Each of the 8 crystals that contain tin in this table comes with its mean nearest-neighbour distance and density of states near the Fermi level, as calculated with rev-vdW-DF2 in VASP.

```
crystal     structure  mean nearest-neighbour distance (Å)  DOS within 0.2 eV of the Fermi level (states/eV per atom)
Hg4SnTe4Se        R3m                               3.0139                                                        0.4
Sn2Te3Se         P3m1                               2.9794                                                        0.6
ZrTaSnSe6        P3m1                               2.6780                                                        0.3
HfSnTe2S2        P2/m                               2.6694                                                        0.2
HgSnS2           P4mm                               2.6416                                                        0.2
Sn2Te2C        I4/mmm                               2.5833                                                        0.4
ReSnSe2S2        P2/m                               2.4784                                                        0.6
MoSnS4           C2/m                               2.4466                                                        0.4
```

Whatever the density of states near the Fermi level, the mean nearest-neighbour distance seems to go its own way in this table.